## Calculated band gap and Young's modulus across crystals that contain cadmium

Here we compare 13 crystals that contain cadmium by their band gap and Young's modulus. Every value comes from a PBEsol calculation in the unnamed code.

```
crystal        structure  band gap (eV)  Young's modulus (GPa)
CdWN2           P6_3/mmc          0.000                  203.0
Cd3Cu         Cu3Au type          0.000                   51.3
Cd2SO             P4/mmm          0.000                  111.2
LiCdBi            P4/nmm          0.000                   41.8
CdAu5              F-43m          0.000                   68.3
CdPb3S4            Pm-3m          0.000                   81.4
HgCdTe2              R3m          0.000                   37.9
Cd5Te4Se          I4/mmm          0.000                   62.2
Cd4Te2SeS           P2/m          0.000                   69.7
CdAg5Sn2            Pmm2          0.000                   69.4
CdCu2SiTe3Se          Cm          0.293                   62.3
CdAg2SiSe4         I-42m          0.311                   42.6
MgZn3Cd2O6            Cm          0.488                   82.3
```

The highest Young's modulus belongs to CdWN2 (203.0 GPa) and the lowest to HgCdTe2 (37.9 GPa). The Young's modulus and the band gap show no clear relation in this table. Compare Cd5Te4Se and CdCu2SiTe3Se: almost equal in Young's modulus (62.2 GPa and 62.3 GPa), they part ways in band gap (0.000 eV and 0.293 eV).

Some of these crystals exist only on paper, and calculations of this kind do not reveal which of them can be made.